This report covers 6 crystals of space group Cmmm that contain nickel. Their density, formation energy and lattice parameter b were obtained from LDA calculations carried out with Quantum ESPRESSO 7.5.

| crystal | density (g/cm³) | formation energy (eV/atom) | b (Å) |
|---|---|---|---|
| ScHfNi4Si4 | 7.3 | -0.8562 | 9.489 |
| Al3Ni5 | 7.1 | -0.5930 | 7.304 |
| ScZrNi4Si4 | 6.1 | -0.8885 | 9.523 |
| Ni2CuRh | 10.6 | 0.0542 | 7.026 |
| CoNi2Cu | 9.7 | 0.0634 | 6.883 |
| Mn2FeNi3 | 9.4 | 0.0346 | 10.126 |

Mn2FeNi3 has the largest lattice parameter b in the table, at 10.126 Å, and CoNi2Cu has the smallest lattice parameter b, at 6.883 Å. Crystals with a larger lattice parameter b tend to have a lower formation energy, though this is not a strict rule. An example that breaks the trend is Mn2FeNi3, which has a larger lattice parameter b than ScHfNi4Si4 (10.126 Å and 9.489 Å) but a formation energy that is higher (0.0346 eV/atom and -0.8562 eV/atom).